**Calculated distance to the site's neighbours and density of states near the Fermi level for point defects in crystals that contain tin**

Here you will find calculated values of the distance to the site's neighbours and density of states near the Fermi level for 19 point defects in crystals that contain tin. The calculations were done with PBE in CP2K.

| crystal | crystal structure | defect | mean distance to neighbours (Å) | DOS within 0.4 eV of the Fermi level (states/eV per atom) |
|---|---|---|---|---|
| Zr10AlGaSn6 | P-31m | 10% Hf | 3.054 | 0.62 |
| Sn | I4_1/amd | 3.12% Al | 2.990 | 0.53 |
| PtSn | NiAs type | 25% Ag | 2.904 | 0.45 |
| Pd2Pt2GeSn | Pmmm | 25% In | 2.961 | 0.40 |
| Zr2SnC | P6_3/mmc | 12.5% Ge | 3.231 | 0.36 |
| CuAuSn2 | P3m1 | 16.7% Li | 2.843 | 0.36 |
| Hf2SnC | P6_3/mmc | 25% Y | 2.460 | 0.34 |
| ZnSnAs2 | R3m | 25% Se | 2.673 | 0.30 |
| AgSnSe2 | R-3m | 14.3% Pb | 3.028 | 0.30 |
| CuAg11Sn4 | Pmm2 | 12.5% Ge | 2.979 | 0.30 |
| Si2Ge3Sn | P3m1 | 16.7% Sb | 2.784 | 0.29 |
| Si3GeSn4 | Pm | 25% Sb | 2.774 | 0.27 |
| Ge7Sn | Amm2 | 14.3% As | 2.594 | 0.25 |
| SiSn | R3m | 6.67% Ga | 2.622 | 0.16 |
| Ge2Sn | P3m1 | Al-doped, cell of 24 atoms | 2.655 | 0.15 |
| Si2Ge3Sn5 | Cm | 11.1% Al | 2.605 | 0.13 |
| Si2Ge7Sn | R3m | 16.7% Ga | 2.494 | 0.11 |
| Ba2TaSnO6 | P4/mmm | 8.33% H | 2.292 | 0.11 |
| Si3Ge2Sn2C3 | R3m | 12.5% In | 2.488 | 0.10 |

As a general tendency, the density of states near the Fermi level is higher where the distance to the site's neighbours is larger. Compare Al-doped Ge2Sn with Hf2SnC with 25% Y. Although Al-doped Ge2Sn has the larger distance to the site's neighbours (2.655 Å, against 2.460 Å for Hf2SnC with 25% Y), its density of states near the Fermi level of 0.15 states/eV per atom is lower than the 0.34 states/eV per atom of Hf2SnC with 25% Y. Although Zr10AlGaSn6 with 10% Hf and AgSnSe2 with 14.3% Pb are almost equal in distance to the site's neighbours (3.054 Å against 3.028 Å), the density of states near the Fermi level of Zr10AlGaSn6 with 10% Hf is 0.62 states/eV per atom and that of AgSnSe2 with 14.3% Pb is 0.30 states/eV per atom. Zr10AlGaSn6 with 10% Hf has the highest density of states near the Fermi level in this set, 0.62 states/eV per atom, while Si3Ge2Sn2C3 with 12.5% In has the lowest, 0.10 states/eV per atom.